For 8 crystals that contain nickel, the maximum zone-centre phonon frequency without LO shift, shear modulus and longitudinal speed of sound were calculated with PET-OMat-S, using UPET 0.3.1, and the results are collected in the following table.

\begin{tabular}{lrrrr}
\hline
crystal & structure & max. phonon at Γ, no LO shift (cm⁻¹) & shear modulus (GPa) & longitudinal speed of sound (km/s) \\
\hline
ThNi & Pnma & 166 & 22 & 3.202 \\
NiAg & P4/mmm & 223 & 45 & 4.426 \\
Li3Ni3RuO8 & R-3m & 625 & 45 & 5.575 \\
TiCoNi2Si4 & Pm & 425 & 48 & 6.191 \\
MnFe2Ni5Pd4 & Pmm2 & 252 & 75 & 4.971 \\
Co3Ni5Si3Ge & Pm & 387 & 76 & 6.144 \\
Ni3Au5Sn8 & P-3m1 & 225 & 27 & 3.389 \\
Ni3Pd & P6\_3/mmc & 263 & 60 & 5.230 \\
\hline
\end{tabular}

A tendency can be seen in the table: where the longitudinal speed of sound is higher, the maximum zone-centre phonon frequency without LO shift is usually higher too. The trend does not hold for NiAg and Ni3Au5Sn8: although NiAg has the higher longitudinal speed of sound of the two (4.426 km/s against 3.389 km/s), its maximum zone-centre phonon frequency without LO shift of 223 cm⁻¹ is lower than the 225 cm⁻¹ of Ni3Au5Sn8. At one end of the range lies TiCoNi2Si4, whose longitudinal speed of sound of 6.191 km/s is the highest in the table. At the other end lies ThNi, with 3.202 km/s.